**Computed formation energy, mean nearest-neighbour distance and density for crystals of space group R-3m**

For 11 crystals of space group R-3m I calculated formation energy, mean nearest-neighbour distance and density with PET-OMat-S. The runs were done in UPET, and the results are in the table.

```
crystal     formation energy (eV/atom)  mean nearest-neighbour distance (Å)  density (g/cm³)
Pb5TeSe2S2                      -0.520                               3.0815              7.7
Pb5Se4S                         -0.562                               3.0793              7.8
Mg2SbBr                         -0.676                               2.9313              3.8
La2AlRu3                        -0.294                               2.7787              8.7
K4BeP2                          -0.393                               2.7505              1.6
CoAu                             0.311                               2.7230             14.4
Cu2AgPt                         -0.028                               2.6821             12.4
CoCuPt2                         -0.102                               2.6457             15.5
Fe4Ni2Cu                         0.116                               2.3878              8.3
In2Ni3S2                        -0.421                               2.3291              6.8
ZrMoC2                          -0.475                               2.2373              7.6
```

Of all entries, CoAu has the highest formation energy, at 0.311 eV/atom. Mg2SbBr has the lowest, at -0.676 eV/atom. As a rule, density and formation energy go up together here: a higher density mostly comes with a higher formation energy. Pb5Se4S and K4BeP2 do not fit the tendency. The density of Pb5Se4S is higher (7.8 g/cm³ against 1.6 g/cm³), while its formation energy is lower (-0.562 eV/atom against -0.393 eV/atom). Another case of this kind concerns Pb5TeSe2S2 and In2Ni3S2. Of the two, Pb5TeSe2S2 has the higher density, 7.7 g/cm³ as opposed to 6.8 g/cm³, whereas its formation energy is lower: -0.520 eV/atom against -0.421 eV/atom for In2Ni3S2. 3 of the crystals contain copper. Their mean formation energy is -0.005 eV/atom, compared with -0.379 eV/atom for the rest.